Calculations with PBE in VASP provided the birefringence and volume per atom for the 7 crystals of space group I4_1md that contain oxygen in the following table.

\begin{tabular}{lrr}
\hline
crystal & birefringence, extraordinary less ordinary index & volume per atom (Å³) \\
\hline
ZrTiO4 & 0.19 & 11.9 \\
HfTiO4 & 0.18 & 11.7 \\
HfSnO4 & 0.12 & 12.7 \\
SnSiO4 & 0.08 & 10.4 \\
HfSiO4 & 0.07 & 10.4 \\
SiGeO4 & 0.07 & 9.0 \\
Ba2O3 & -0.01 & 19.8 \\
\hline
\end{tabular}

For birefringence, the extremes are ZrTiO4 with 0.19 and Ba2O3 with -0.01. Sorting the entries by volume per atom gives no recognizable pattern in the birefringence.